The table lists the mean nearest-neighbour distance and surface energy of 15 films that contain niobium. All values were calculated with PBE in the unnamed code.

```
crystal	crystal structure	film	mean nearest-neighbour distance (Å)	surface energy (J/m²)
Ta2NbSi2Ge4(001)	C222	20.0 Å	2.6314	1.743
NbMoAs2(10-10)	P-3m1	8.6 Å	2.5102	1.363
TiNbSiGe(010)	Cm	5.4 Å	2.4979	1.369
NbP(110)	I4_1md	10.6 Å	2.4887	2.174
TaNbP2(010)	Imm2	6.7 Å	2.4615	2.607
HfNbCN(11-20)	R3m	4.8 Å	2.1591	2.915
TaNb2N3(10-10)	R32	8.9 Å	2.1576	2.931
TiNb4N5(110)	I4/mmm	4.4 Å	2.1375	1.075
Hf3NbC4(11-20)	R-3m	6.5 Å	2.1367	3.351
HfTaNb2C3(11-20)	R3m	4.8 Å	2.1077	2.980
NbMo2CN2(11-20)	P3m1	7.3 Å	2.0991	2.552
NbMoN2(11-20)	P3m1	4.4 Å	2.0716	2.465
HfNbO4(010)	Pmmn	5.4 Å	2.0424	1.201
NbSiC2(11-20)	P3m1	4.8 Å	1.8988	1.890
LiNbO3(11-20)	R3c	10.4 Å	1.8827	0.912
```

Of all entries, Ta2NbSi2Ge4(001) shows the largest mean nearest-neighbour distance (2.6314 Å). The smallest mean nearest-neighbour distance belongs to LiNbO3(11-20) (1.8827 Å). In this set, the surface energy does not follow the mean nearest-neighbour distance in any clear way.